### Calculated ionisation energy, minimum direct gap and electron affinity of films with (11-20) faces

This entry collects the ionisation energy, minimum direct gap and electron affinity of 10 films with (11-20) faces. The values are results of LAK calculations performed with VASP. Structural relaxation preceded these calculations and was carried out with r2SCAN.

| crystal | crystal structure | film | ionisation energy (eV) | minimum direct gap (eV) | electron affinity (eV) |
|---|---|---|---|---|---|
| RbAsF6(11-20) | R-3 | 7.6 Å | 10.05 | 6.8 | 3.254 |
| CdS(11-20) | wurtzite | 8.3 Å | 6.52 | 2.5 | 4.030 |
| GaInP2(11-20) | P3m1 | 4.0 Å | 5.94 | 2.4 | 3.665 |
| NaInSe2(11-20) | R-3m | 7.9 Å | 5.75 | 2.5 | 3.227 |
| MgCdSe2(11-20) | R-3m | 3.9 Å | 5.66 | 1.7 | 3.951 |
| Li2S(11-20) | P6_3/mmc | 5.8 Å | 5.34 | 3.4 | 1.981 |
| Al2PN(11-20) | R3m | 8.7 Å | 5.26 | 1.6 | 3.882 |
| Ge2SnTe2Se(11-20) | P3m1 | 4.2 Å | 4.90 | 1.3 | 3.840 |
| Sn2TeSe(11-20) | R-3m | 4.3 Å | 4.78 | 1.5 | 3.535 |
| CaZn2P2(11-20) | P-3m1 | 8.0 Å | 4.49 | 1.8 | 2.688 |

The minimum direct gap generally increases with the ionisation energy. Where the ionisation energy is higher, the minimum direct gap is for the most part larger too. The tendency does not hold for GaInP2(11-20) and Li2S(11-20). With an ionisation energy of 5.94 eV, GaInP2(11-20) lies above Li2S(11-20) at 5.34 eV, yet the minimum direct gap of GaInP2(11-20) is smaller, with 2.4 eV against 3.4 eV.